## Overview of films that contain indium with calculated mean nearest-neighbour distance and surface energy

The table lists the mean nearest-neighbour distance and surface energy of 10 films that contain indium, calculated with SevenNet-l3i5 in SevenNet 0.13.0.

| crystal | crystal structure | film | mean nearest-neighbour distance (Å) | surface energy (J/m²) |
|---|---|---|---|---|
| YIn2N3(001) | Immm | 10.0 Å | 2.2779 | 1.6 |
| InCuO2(10-10) | R-3m | 4.8 Å | 1.8939 | 1.2 |
| ScInCu2O4(11-20) | P-3m1 | 8.1 Å | 1.9027 | 0.8 |
| AlGaInP3(11-20) | P3m1 | 5.9 Å | 2.3842 | 0.7 |
| LaInCu2(110) | Heusler | 4.8 Å | 2.7258 | 0.6 |
| AlGa2In2P5(11-20) | R3m | 7.9 Å | 2.3923 | 0.6 |
| Ba3In2O6(101) | I4/mmm | 4.1 Å | 2.2643 | 0.6 |
| InP(110) | zinc blende | 12.6 Å | 2.5617 | 0.6 |
| AlInSbAs(11-20) | R3m | 4.4 Å | 2.5733 | 0.4 |
| InAlSb2(11-20) | P3m1 | 6.7 Å | 2.7066 | 0.3 |

LaInCu2(110) has the largest mean nearest-neighbour distance in the table, at 2.7258 Å, and InCuO2(10-10) the smallest, at 1.8939 Å. A larger mean nearest-neighbour distance tends to go with a lower surface energy in this table. YIn2N3(001) departs from this tendency: its mean nearest-neighbour distance is larger than that of ScInCu2O4(11-20) (2.2779 Å against 1.9027 Å), yet its surface energy is higher (1.6 J/m² against 0.8 J/m²).